Calculated lattice parameter a and minimum direct gap of crystals with the rock-salt structure

This table gathers calculated values of lattice parameter a and minimum direct gap for 18 crystals with the rock-salt structure. The calculations used r2SCAN+D3(BJ) and were run in GPAW 26.7.0. The mean atomic mass is set by the formula, not by the calculations.

```
crystal	mean atomic mass (u)	a (Å)	minimum direct gap (eV)
RbH	43	5.94	3.3
BaSe	108	6.62	2.5
NaI	75	6.40	4.6
BN	12	3.48	6.5
CaS	36	5.67	3.6
LiH	4	3.97	3.6
KBr	60	6.54	5.2
LiCl	21	5.07	7.5
AlN	20	4.03	6.6
GaN	42	4.22	3.4
LiF	13	4.00	10.2
KI	83	7.01	4.7
CaSe	60	5.91	3.5
ZnO	41	4.25	3.1
CsH	67	6.32	2.6
BaS	85	6.41	2.6
CaTe	84	6.34	3.0
KCl	37	6.21	6.0
```

- The lattice parameter a is largest for KI (7.01 Å) and smallest for BN (3.48 Å).
- Crystals with a higher mean atomic mass tend to have a larger lattice parameter a as well.
- An exception appears for GaN and CaS, where GaN has the higher mean atomic mass (42 u against 36 u) but a smaller lattice parameter a (4.22 Å against 5.67 Å).
- The 3 crystals that contain nitrogen have a mean lattice parameter a of 3.91 Å, compared with 5.78 Å for the rest.